Below are 6 point defects in crystals that contain sulfur with their gap between filled and empty levels and pair interaction energy. All values were calculated with r2SCAN in the unnamed plane-wave code.

\begin{tabular}{lrrrr}
\hline
crystal & crystal structure & defect & gap between filled and empty levels (eV) & pair interaction energy, negative for attraction (eV) \\
\hline
Li3NbS4 & P-43m & far pair of Cu dopants, cell of 32 atoms & 2.244 & 0.12 \\
In2SeS2 & I4\_1md & middle pair of Po dopants, cell of 40 atoms & 1.752 & 0.01 \\
Zn2Cd2SeS3 & R3m & close pair of Mg dopants, cell of 48 atoms & 1.127 & 0.02 \\
HfSn3S8 & R-3m & far pair of P dopants, cell of 48 atoms & 0.486 & 0.25 \\
ZnS & wurtzite & middle pair of B dopants, cell of 36 atoms & 0.000 & -0.28 \\
PtS & P4\_2/m & far pair of Sb dopants, cell of 32 atoms & 0.000 & 0.64 \\
\hline
\end{tabular}

Of all the crystals here, PtS (far pair of Sb dopants) has the highest pair interaction energy (0.64 eV) and ZnS (middle pair of B dopants) the lowest (-0.28 eV). Comparing gap between filled and empty levels with pair interaction energy across these crystals, I find no recognisable pattern.